Values of surface energy, minimum direct gap and electron affinity for 14 films that contain lithium are given below. They were calculated with Quantum ESPRESSO at the PBE level.

| crystal | crystal structure | film | surface energy (J/m²) | minimum direct gap (eV) | electron affinity (eV) |
|---|---|---|---|---|---|
| LiGaO2(110) | P4/mmm | 8.5 Å | 0.18 | 1.10 | 4.9 |
| LiZnP(110) | half-Heusler | 14.2 Å | 0.59 | 1.34 | 3.0 |
| Li4WO4(101) | I4/m | 5.9 Å | 0.43 | 1.42 | 2.3 |
| LiInTe2(110) | I-42d | 9.2 Å | 0.28 | 1.67 | 3.9 |
| LiCuO(110) | I4/mmm | 6.0 Å | 0.31 | 1.71 | 2.3 |
| LiYNCl(11-20) | R3m | 7.0 Å | 0.94 | 1.90 | 1.8 |
| Li3Al2GaO6(10-10) | P31m | 4.6 Å | 1.11 | 2.27 | 3.7 |
| Li2Te(311) | antifluorite | 11.8 Å | 0.53 | 2.31 | 2.4 |
| Li6TeO6(10-11) | R-3 | 15.0 Å | 0.47 | 2.69 | 2.2 |
| Li2AgBr3(010) | C2/m | 6.0 Å | 0.23 | 2.86 | 3.3 |
| Li2CN2(100) | I4/mmm | 7.4 Å | 0.36 | 3.58 | 1.4 |
| LiTaO3(11-20) | R3c | 5.2 Å | 0.93 | 3.88 | 2.4 |
| Cs2LiCl3(110) | Cmcm | 12.6 Å | 0.16 | 4.34 | 1.2 |
| LiCl(11-20) | wurtzite | 9.8 Å | 0.20 | 5.86 | 1.7 |

Of all crystals listed, Li3Al2GaO6(10-10) has the highest surface energy (1.11 J/m²) and Cs2LiCl3(110) the lowest (0.16 J/m²). No clear link between the minimum direct gap and the surface energy is seen here. Compare Li3Al2GaO6(10-10) (minimum direct gap 2.27 eV, surface energy 1.11 J/m²) with Li2Te(311) (minimum direct gap 2.31 eV, surface energy 0.53 J/m²). The minimum direct gaps are close, the surface energies clearly differ.